**Computed distance to the site's neighbours and maximum gap near the Fermi level for a set of point defects in crystals that contain oxygen**

Calculations with r2SCAN+D3(BJ)-ATM in the unnamed plane-wave code supply the distance to the site's neighbours and maximum gap near the Fermi level of the 14 point defects in crystals that contain oxygen gathered in the following table.

| crystal | crystal structure | defect | mean distance to neighbours (Å) | max. gap near the Fermi level (eV) |
|---|---|---|---|---|
| Cu2O | Pn-3m | 3.12% Be | 1.518 | 0.686 |
| Sn2O3 | – | P-doped, sheet, cell of 30 atoms | 1.760 | 1.664 |
| ZnAg2SiO4 | Pc | Ga-doped, cell of 32 atoms | 1.839 | 0.986 |
| Na3VO4 | I-42m | Sn-doped, cell of 32 atoms | 1.952 | 3.872 |
| LiNbO3 | R-3 | Ta-doped, cell of 40 atoms | 2.000 | 4.431 |
| ZnSiO3 | R-3 | 12.5% Sn | 2.025 | 4.184 |
| Al3InO6 | R3 | Ge-doped, cell of 40 atoms | 2.043 | 3.623 |
| HfSiO4 | I4_1/amd | 12.5% V | 2.109 | 1.397 |
| HfO2 | Pbca | 12.5% Zr | 2.154 | 4.463 |
| CdSnO3 | Pnma | 12.5% Bi | 2.178 | 1.156 |
| SnO2 | rutile | 6.25% P | 2.372 | 0.751 |
| ThO2 | I4/mmm | N-doped, −2% biaxial strain in the (001) plane, cell of 24 atoms | 2.408 | 3.959 |
| La2O3 | P-3m1 | H-doped, cell of 45 atoms | 2.439 | 4.155 |
| Y2O3 | Ia-3 | Si-doped, cell of 40 atoms | 2.507 | 2.076 |

In this table the maximum gap near the Fermi level and the distance to the site's neighbours show no clear relation. On average, the maximum gap near the Fermi level is 1.190 eV for the 3 crystals that contain tin, against 3.076 eV for the rest.